Computed Fermi velocity, density of states near the Fermi level and volume per atom for a set of crystals of two elements

The table lists the Fermi velocity, density of states near the Fermi level and volume per atom of 14 crystals of two elements, all calculated with LDA in Quantum ESPRESSO.

\begin{tabular}{lrrr}
\hline
crystal & mean Fermi velocity (×10⁵ m/s) & DOS within 0.2 eV of the Fermi level (states/eV per atom) & volume per atom (Å³) \\
\hline
MnNi (R-3m) & 2.9 & 1.576 & 9.99 \\
MnCo3 (Cu3Au type) & 2.9 & 1.324 & 9.76 \\
NiAu (CsCl type) & 2.7 & 1.177 & 13.23 \\
Co3Ni (Cu3Au type) & 3.0 & 1.058 & 10.04 \\
VS (WC type) & 3.7 & 0.692 & 12.45 \\
TaAl2 (I4/mmm) & 5.5 & 0.636 & 15.94 \\
Ag2O (CdI2 type) & 4.0 & 0.607 & 13.10 \\
YCu (CsCl type) & 5.9 & 0.573 & 19.21 \\
TaAu3 (P4/mmm) & 6.9 & 0.511 & 16.54 \\
WSi2 (P6/mmm) & 8.0 & 0.419 & 13.55 \\
Ti2O (CdI2 type) & 3.5 & 0.363 & 11.59 \\
InAg (R-3m) & 12.1 & 0.326 & 19.17 \\
AuSn (NiAs type) & 11.4 & 0.315 & 21.90 \\
SnP (rock salt) & 14.3 & 0.310 & 20.57 \\
\hline
\end{tabular}

The largest volume per atom belongs to AuSn (21.90 Å³), the smallest volume per atom to MnCo3 (9.76 Å³). Crystals with a higher Fermi velocity mostly have a larger volume per atom as well. Compare Co3Ni with NiAu: a higher Fermi velocity for Co3Ni (3.0 ×10⁵ m/s against 2.7 ×10⁵ m/s) comes with a smaller volume per atom (10.04 Å³ against 13.23 Å³). For the volume per atom, the mean is 11.09 Å³ over the 3 crystals that contain nickel and 15.80 Å³ over all others.